For 7 crystals of two elements, we collect here the bulk modulus, volume per atom, elastic constant C11 and Poisson's ratio as calculated with SevenNet-0 using SevenNet.

```
crystal              bulk modulus (GPa)  volume per atom (Å³)  C11 (GPa)  Poisson's ratio
InP (wurtzite)                     56.7                  26.4      102.1            0.276
PdSb3 (Im-3)                       64.0                  27.0       87.3            0.410
NaBi2 (cubic Laves)                26.2                  34.6       28.7            0.419
V3Ni (Pm-3n)                      158.6                  12.8      212.1            0.378
HfC (zinc blende)                 162.5                  16.0      196.8            0.403
FeCo3 (Cu3Au type)                199.8                  11.2      223.1            0.391
LaAl2 (cubic Laves)                65.6                  22.5       92.4            0.395
```

The highest bulk modulus in the table belongs to FeCo3 (199.8 GPa), and the lowest to NaBi2 (26.2 GPa). In this set the bulk modulus and the volume per atom pull in opposite directions: where the bulk modulus is higher, the volume per atom is mostly smaller. PdSb3 does not fit this tendency: its bulk modulus is higher than that of InP (64.0 GPa against 56.7 GPa), yet its volume per atom is larger (27.0 Å³ against 26.4 Å³).